For 13 yttrium-doped crystals, we calculated the change in volume per atom and substitution energy using PBEsol as implemented in VASP 6.6.1, and the results are collected here.

| crystal | crystal structure | defect | change in volume (%) | substitution energy (eV) |
|---|---|---|---|---|
| SrF2 | fluorite | Y-doped, cell of 24 atoms | -0.38 | 1.9 |
| Sr2ZrHfO6 | I4/m | Y-doped, cell of 30 atoms | -1.07 | 1.4 |
| BaMn2As2 | I4/mmm | Y-doped, cell of 25 atoms | -3.99 | 1.2 |
| LaB6 | Pm-3m | Y-doped, cell of 56 atoms | -0.46 | 1.2 |
| Sc3GaInN5 | Cm | Y-doped, cell of 30 atoms | 2.07 | 0.7 |
| LiLaSb2 | P4/nmm | Y-doped, cell of 32 atoms | -1.05 | 0.4 |
| BaH2 | Pnma | Y-doped, cell of 24 atoms | -6.62 | 0.4 |
| NbSi3C4 | P3m1 | Y-doped, cell of 32 atoms | 2.04 | 0.4 |
| ScNi2 | cubic Laves | Y-doped, cell of 24 atoms | 1.44 | 0.3 |
| La3Al11 | Immm | Y-doped, cell of 28 atoms | -1.21 | 0.2 |
| SrAl4 | I4/mmm | Y-doped, cell of 25 atoms | -2.18 | 0.2 |
| Mg2C3 | Pnnm | Y-doped, cell of 40 atoms | 1.61 | -0.2 |
| La2O3 | Ia-3 | Y-doped, cell of 40 atoms | -1.18 | -0.3 |

Here the substitution energy and the change in volume per atom appear largely unrelated.